**Density and net spin moment per atom across crystals that contain copper, computed values**

This report covers 9 crystals that contain copper. Their density and net spin moment per atom were obtained from PBE calculations carried out with VASP.

```
crystal     structure  density (g/cm³)  net moment per atom (μB)
MgZn8CuO10       C222             5.19                       0.1
Li2Cu3F6         C2/m             3.82                       0.1
Al2CuO4        spinel             4.43                       0.1
CdCu5O6          P3m1             5.85                       0.2
NiCu           P4/mmm             8.94                       0.3
Co2Cu4PdPt       P4mm            10.99                       0.5
Ni2CuO3          Cmcm             6.64                       0.6
CoNiCuPt         Pmmm            12.45                       0.7
Fe3Cu3Sn2       P-6m2             8.66                       0.9
```

In the density column the two ends are CoNiCuPt and Li2Cu3F6: CoNiCuPt has the highest density with 12.45 g/cm³, and Li2Cu3F6 the lowest density with 3.82 g/cm³. The density and the net spin moment per atom broadly move together here. Where the density is higher, the net spin moment per atom is mostly larger too.

Compare NiCu with Ni2CuO3. Although NiCu has a higher density (8.94 g/cm³ versus 6.64 g/cm³), its net spin moment per atom is smaller (0.3 μB versus 0.6 μB). A further exception is Co2Cu4PdPt compared with Fe3Cu3Sn2: Co2Cu4PdPt has the higher density (10.99 g/cm³ against 8.66 g/cm³), yet its net spin moment per atom is smaller (0.5 μB against 0.9 μB). For the 4 crystals that contain oxygen, the density averages 5.53 g/cm³, compared with 8.97 g/cm³ for all the others.

These results do not establish that all of the crystals can be made. Some of them have so far existed only on paper.